**The volume per atom and density of elemental crystals from calculation**

We start with 9 elemental crystals. Their volume per atom and density were calculated with LDA in CP2K 2026.2, and the table shows the results.

| crystal | volume per atom (Å³) | density (g/cm³) |
|---|---|---|
| W (bcc) | 14.5 | 21.0 |
| Br (Cmce) | 27.7 | 4.8 |
| Ti (P6/mmm) | 15.9 | 5.0 |
| Pb (C2/m) | 33.2 | 10.3 |
| Pb (P-1) | 29.0 | 11.9 |
| P (Cmce) | 17.6 | 2.9 |
| Ga (P2_1/m) | 17.6 | 6.6 |
| Ge (P2/m) | 17.8 | 6.8 |
| Cu (R-3m) | 11.2 | 9.5 |

The density and the volume per atom seem to vary independently in this set of crystals, with no clear pattern linking them. The density of a crystal is its mean atomic mass divided by its volume per atom. With the mass in u and the volume in Å³, multiplying by 1.6605 gives the density in g/cm³. The density ranges from 2.9 g/cm³ for P up to 21.0 g/cm³ for W.